Computed density and formation energy for crystals that contain sulfur

Using r2SCAN+D3(BJ) in VASP 6.6.1, we calculated the density and formation energy of 14 crystals that contain sulfur, and the results are collected in the table below.

| crystal | density (g/cm³) | formation energy (eV/atom) |
|---|---|---|
| WSeS (Cm) | 8.5 | -0.80 |
| TaNbW2Se6S2 (Pm) | 7.9 | -0.85 |
| Re2Mo2Te5S3 (Pm) | 7.9 | -0.36 |
| HfPt2TeS5 (Cm) | 7.4 | -0.80 |
| Pt2SnSe3S3 (P3m1) | 7.3 | -0.44 |
| WMoSeS3 (Cm) | 6.8 | -0.94 |
| WMo3Se2S6 (Imm2) | 6.1 | -0.95 |
| AlGa2Tl3Se3S3 (Cm) | 6.0 | -0.50 |
| Hf2SnTeS5 (P3m1) | 5.9 | -1.29 |
| Ti4Te5S3 (Cm) | 5.2 | -1.10 |
| Sn4SeS7 (P3m1) | 4.6 | -0.56 |
| Al5Ga3Te3Se3S2 (Pm) | 4.1 | -0.66 |
| TiSnS4 (P-6m2) | 3.9 | -0.80 |
| ZrSi3S8 (P-3m1) | 3.1 | -0.88 |

No crystal in the table has a formation energy above that of Re2Mo2Te5S3, which comes to -0.36 eV/atom, and none falls below that of Hf2SnTeS5, at -1.29 eV/atom. There is no obvious pattern linking the formation energy to the density in this set.